## Table of elastic constant C11, volume per atom, minimum optical phonon frequency and elastic constant C33 for crystals that contain carbon

Below are calculated values of elastic constant C11, volume per atom, minimum optical phonon frequency and elastic constant C33 for 10 crystals that contain carbon. All calculations used SevenNet-l3i5 in SevenNet.

\begin{tabular}{lrrrrr}
\hline
crystal & structure & C11 (GPa) & volume per atom (Å³) & min. optical phonon at Γ (cm⁻¹) & C33 (GPa) \\
\hline
MgZrInC & P-6m2 & 138.90 & 18.7 & 34.0 & 87.3 \\
Si2SnPbC2 & P3m1 & 157.77 & 17.9 & 25.2 & 123.4 \\
NbWC & R3m & 276.96 & 13.6 & 127.5 & 319.9 \\
Al2Mo4CN & P-3m1 & 219.29 & 13.3 & 51.3 & 337.9 \\
TiNb2CN2 & P3m1 & 410.83 & 10.7 & 103.2 & 396.1 \\
Ta4CrC5 & R-3m & 481.87 & 10.8 & 50.9 & 408.4 \\
TaNbC & P3m1 & 352.45 & 14.2 & 148.5 & 437.7 \\
Ti4VCN4 & R3m & 424.84 & 9.6 & 110.8 & 450.2 \\
WSiC2 & P3m1 & 347.15 & 11.5 & 41.9 & 462.8 \\
Ti3VCN3 & P4mm & 439.59 & 9.6 & 146.0 & 570.9 \\
\hline
\end{tabular}

Sorting by elastic constant C11 shows a tendency: a higher elastic constant C11 is usually paired with a smaller volume per atom. One exception is Ta4CrC5 against Ti4VCN4: Ta4CrC5 has the higher elastic constant C11 (481.87 GPa against 424.84 GPa), yet its volume per atom is larger (10.8 Å³ against 9.6 Å³). The elastic constant C11 is highest for Ta4CrC5, at 481.87 GPa, and lowest for MgZrInC, at 138.90 GPa.